Crystals that contain copper: calculated volume per atom, density and formation energy

Calculations with SevenNet-l3i5 in SevenNet 0.13.0 give the volume per atom, density and formation energy listed below for 8 crystals that contain copper. The mean atomic mass is not a result of the calculations, but follows directly from the formula.

<table>
<tr><th>crystal</th><th>structure</th><th>volume per atom (Å³)</th><th>density (g/cm³)</th><th>mean atomic mass (u)</th><th>formation energy (eV/atom)</th></tr>
<tr><td>ZnCuS2</td><td>Pmc2_1</td><td>19.0</td><td>4.22</td><td>48.3</td><td>−0.424</td></tr>
<tr><td>SrZrCu4Si4</td><td>P4mm</td><td>15.9</td><td>5.69</td><td>54.5</td><td>−0.353</td></tr>
<tr><td>FeCuP</td><td>P-62m</td><td>11.9</td><td>7.00</td><td>50.1</td><td>−0.103</td></tr>
<tr><td>CoCu2Ag3Sn6</td><td>P-3m1</td><td>21.1</td><td>8.01</td><td>101.8</td><td>0.028</td></tr>
<tr><td>Ta2CuO6</td><td>P4_2/mnm</td><td>11.7</td><td>8.20</td><td>57.9</td><td>−2.279</td></tr>
<tr><td>NbFeCo3Cu3</td><td>P-4m2</td><td>12.1</td><td>8.88</td><td>64.5</td><td>0.042</td></tr>
<tr><td>Co3Cu5</td><td>P2/m</td><td>11.4</td><td>8.98</td><td>61.8</td><td>0.099</td></tr>
<tr><td>Al3Cu3Ir2</td><td>P-6m2</td><td>14.9</td><td>9.16</td><td>82.0</td><td>−0.369</td></tr>
</table>

The density ranges from 4.22 g/cm³ for ZnCuS2 to 9.16 g/cm³ for Al3Cu3Ir2. As a general tendency, the mean atomic mass is higher where the density is higher. The tendency does not hold for every pair. For Co3Cu5, the density is higher than for CoCu2Ag3Sn6 (8.98 g/cm³ and 8.01 g/cm³), but the mean atomic mass is lower (61.8 u and 101.8 u). CoCu2Ag3Sn6 is less dense than Co3Cu5 despite its heavier atoms. Since density is the mean atomic mass over the volume per atom, this follows from the larger volume per atom of CoCu2Ag3Sn6, 21.1 Å³ against 11.4 Å³.